Below you will find 9 cadmium-doped crystals that contain boron, each with its distance to the site's neighbours, change in volume per atom and substitution energy as calculated in MACE with MACE-MPA-0.

\begin{tabular}{lrrrrr}
\hline
crystal & crystal structure & defect & mean distance to neighbours (Å) & change in volume (\%) & substitution energy (eV) \\
\hline
BN & zinc blende & Cd-doped, cell of 54 atoms & 1.9531 & 4.760 & 11.272 \\
AlB2N3 & I-4m2 & Cd-doped, cell of 30 atoms & 2.0610 & 3.568 & 5.713 \\
AlGaB2N4 & P3m1 & Cd-doped, cell of 32 atoms & 2.0879 & 3.533 & 3.801 \\
GaBP2 & P-4m2 & Cd-doped, cell of 32 atoms & 2.4587 & 1.430 & 1.156 \\
MgAlB4 & Immm & Cd-doped, cell of 24 atoms & 2.5252 & 4.043 & 2.460 \\
AlMoB & Cmcm & Cd-doped, cell of 30 atoms & 2.5255 & 1.648 & 1.835 \\
MgB2 & P6/mmm & Cd-doped, cell of 24 atoms & 2.5453 & 1.738 & 2.117 \\
AlInBAs3 & P3m1 & Cd-doped, cell of 24 atoms & 2.5950 & -0.412 & 0.162 \\
ScBAs2 & Cm & Cd-doped, cell of 36 atoms & 3.0887 & 0.307 & 2.714 \\
\hline
\end{tabular}

- The distance to the site's neighbours ranges from 1.9531 Å for Cd-doped BN up to 3.0887 Å for Cd-doped ScBAs2.
- The change in volume per atom and the distance to the site's neighbours mostly move in opposite directions here, with a larger change in volume per atom usually meaning a smaller distance to the site's neighbours.
- The tendency does not hold for Cd-doped MgAlB4 and Cd-doped AlGaB2N4. Although Cd-doped MgAlB4 has a larger change in volume per atom (4.043 % against 3.533 %), its distance to the site's neighbours (2.5252 Å) is larger than that of Cd-doped AlGaB2N4 (2.0879 Å).
- If you separate out the 3 crystals that contain nitrogen, their mean distance to the site's neighbours is 2.0340 Å, compared with 2.6231 Å for the rest.

We treat the defects as neutral, and the energies assume atoms are exchanged with the pure elements.